# Crystals that contain vanadium: band gap and formation energy

Listed in this table are 6 crystals that contain vanadium, together with their band gap and formation energy. All values were calculated with revPBE using VASP.

```
crystal  structure  band gap (eV)  formation energy (eV/atom)
Mg3VO4       Pm-3m           0.62                     -2.2936
VBe3O4       Pm-3m           0.00                     -1.6573
Ta2VN3         P-6           0.00                     -0.9326
V2SiC         R-3m           0.00                     -0.4488
VAlC2          R3m           0.82                      0.0867
VTlC2          R3m           0.25                      0.9307
```

No clear relation between the formation energy and the band gap can be discerned in this table. Of the crystals listed, 3 contain carbon. Their mean formation energy is 0.1895 eV/atom, compared with -1.6278 eV/atom for the others.